### Crystals of three elements compared by volume per atom, shear modulus, Poisson's ratio and transverse speed of sound

Each row gives the calculated volume per atom, shear modulus, Poisson's ratio and transverse speed of sound of one of 15 crystals of three elements (MACE-MPA-0, MACE).

| crystal | volume per atom (Å³) | shear modulus (GPa) | Poisson's ratio | transverse speed of sound (km/s) |
|---|---|---|---|---|
| Ni3PdSi4 (R3) | 11.94 | 51.36 | 0.3669 | 2.7 |
| GaBiTe3 (C2/m) | 31.89 | 9.80 | 0.3628 | 1.2 |
| ZrHgS3 (R-3c) | 23.44 | 24.90 | 0.3476 | 2.1 |
| ZnCd3O4 (Pm-3m) | 12.85 | 47.41 | 0.3387 | 2.5 |
| HfVNi6 (P-6m2) | 12.07 | 81.26 | 0.3135 | 2.9 |
| Fe4Co3Ni (Cmmm) | 11.68 | 87.67 | 0.3053 | 3.3 |
| CoPtSi2 (Pmc2_1) | 13.44 | 84.88 | 0.3029 | 3.0 |
| Zr3Hf2N5 (C2/m) | 12.01 | 130.37 | 0.2855 | 3.7 |
| Rb2PtBr6 (Fm-3m) | 35.76 | 6.34 | 0.2723 | 1.2 |
| ScGa5N6 (R3) | 12.01 | 84.25 | 0.2627 | 3.9 |
| BaZrO3 (cubic perovskite) | 15.42 | 85.49 | 0.2601 | 3.8 |
| Si3CO8 (P1) | 14.70 | 28.76 | 0.2428 | 3.7 |
| B6P5N (P31m) | 11.16 | 96.45 | 0.2419 | 5.8 |
| CrMoP2 (P-3m1) | 13.54 | 131.21 | 0.2298 | 4.5 |
| Mg4Se3S (Pm-3m) | 20.08 | 43.66 | 0.2193 | 3.4 |

The largest volume per atom belongs to Rb2PtBr6 (35.76 Å³), the smallest to B6P5N (11.16 Å³). Broadly, volume per atom and shear modulus run opposite, so a larger volume per atom usually means a lower shear modulus. Compare CrMoP2 and Ni3PdSi4: the volume per atom is 13.54 Å³ against 11.94 Å³, so larger for CrMoP2, but the shear modulus of CrMoP2, 131.21 GPa, is higher than the 51.36 GPa of Ni3PdSi4. With volume per atom 11.94 Å³ for Ni3PdSi4 and 12.01 Å³ for Zr3Hf2N5, the two are close, yet their shear moduli differ clearly: 51.36 GPa against 130.37 GPa.